Using rev-vdW-DF2 in VASP, we calculate the effective electron mass, energy above the bulk and mean nearest-neighbour distance for each of 16 sheets that contain tin. The table shows the values.

```
crystal              form  electron mass (mₑ)  energy above the bulk (J/m²)  mean nearest-neighbour distance (Å)
Sn2BiSb3Te8  single layer                0.10                          0.34                               3.0660
SnPbTe2          3 layers                0.10                          0.47                               2.9827
CdSnI3Br         2 layers                0.41                          0.20                               2.9652
Sn2TeSe      single layer                0.09                          0.46                               2.8207
SnSe2        single layer                0.33                          0.30                               2.7367
ZnSnTe2          2 layers                0.34                          0.35                               2.7306
Ge2Sn2TeSe3      2 layers                0.24                          0.50                               2.7099
HgSnSe2      single layer                0.13                          0.33                               2.7012
SnSeS        single layer                0.35                          0.30                               2.6492
Ge2Sn2Se3S       2 layers                0.25                          0.56                               2.6005
SnS2             3 layers                0.40                          0.30                               2.5932
HfSn2SeS5        2 layers                1.07                          0.29                               2.5744
PtSnSe4          3 layers                0.43                          0.32                               2.5709
Ge5Sn3Se5S3  single layer                0.23                          0.47                               2.5595
ZnSnS2           2 layers                0.56                          0.29                               2.4405
HfSnO3           2 layers                0.99                          0.19                               2.1016
```

In most cases, a higher energy above the bulk goes with a smaller effective electron mass. Ge2Sn2Se3S and Sn2BiSb3Te8 go against this tendency: Ge2Sn2Se3S has the higher energy above the bulk (0.56 J/m² against 0.34 J/m²), yet its effective electron mass is larger, 0.25 mₑ against 0.10 mₑ. For the remaining crystals the mean effective electron mass is 0.47 mₑ, while for the 5 that contain tellurium it is 0.17 mₑ. Of all entries, HfSn2SeS5 shows the largest effective electron mass (1.07 mₑ) and Sn2TeSe the smallest effective electron mass (0.09 mₑ).